Project table of crystals of two elements with elastic constant C13, elastic constant C33 and elastic constant C12

What follows are 11 crystals of two elements with their elastic constant C13, elastic constant C33 and elastic constant C12. Every value comes from our own PET-OMAD-S calculations in UPET.

```json
[
  {"crystal": "NbP", "structure": "I4_1md", "C13 (GPa)": 121.1, "C33 (GPa)": 237.2, "C12 (GPa)": 153.2},
  {"crystal": "LuAg2", "structure": "I4/mmm", "C13 (GPa)": 67.5, "C33 (GPa)": 146.8, "C12 (GPa)": 85.3},
  {"crystal": "LiAu2", "structure": "CdI2 type", "C13 (GPa)": 57.7, "C33 (GPa)": 142.8, "C12 (GPa)": 122.2},
  {"crystal": "Hf2Hg", "structure": "I4/mmm", "C13 (GPa)": 112.7, "C33 (GPa)": 117.0, "C12 (GPa)": 66.8},
  {"crystal": "MgO", "structure": "wurtzite", "C13 (GPa)": 97.0, "C33 (GPa)": 111.0, "C12 (GPa)": 106.2},
  {"crystal": "Al7Ga", "structure": "P4/mmm", "C13 (GPa)": 61.9, "C33 (GPa)": 110.9, "C12 (GPa)": 53.1},
  {"crystal": "CdO", "structure": "wurtzite", "C13 (GPa)": 93.0, "C33 (GPa)": 101.7, "C12 (GPa)": 102.9},
  {"crystal": "Sc3Hf", "structure": "P-6m2", "C13 (GPa)": 35.9, "C33 (GPa)": 97.2, "C12 (GPa)": 38.4},
  {"crystal": "RbN3", "structure": "P4/mmm", "C13 (GPa)": 12.0, "C33 (GPa)": 65.8, "C12 (GPa)": 10.4},
  {"crystal": "LiSb", "structure": "P4/mmm", "C13 (GPa)": 19.4, "C33 (GPa)": 58.6, "C12 (GPa)": 11.1},
  {"crystal": "WSe3", "structure": "P4/nmm", "C13 (GPa)": 11.5, "C33 (GPa)": 12.8, "C12 (GPa)": 56.4}
]
```

On the whole, the elastic constant C33 goes up as the elastic constant C13 goes up. Expect some exceptions. Take CdO (elastic constant C13 93.0 GPa, elastic constant C33 101.7 GPa) and LiAu2 (elastic constant C13 57.7 GPa, elastic constant C33 142.8 GPa). The first has the higher elastic constant C13, but its elastic constant C33 is lower, which goes against the trend. A further exception comes from comparing Hf2Hg with LuAg2. For elastic constant C13, Hf2Hg reaches 112.7 GPa and LuAg2 reaches 67.5 GPa, so the elastic constant C13 of Hf2Hg is higher. Even so, the elastic constant C33 of Hf2Hg (117.0 GPa) is lower than that of LuAg2 (146.8 GPa). The highest elastic constant C33 belongs to NbP, with 237.2 GPa, and the lowest elastic constant C33 to WSe3, with 12.8 GPa.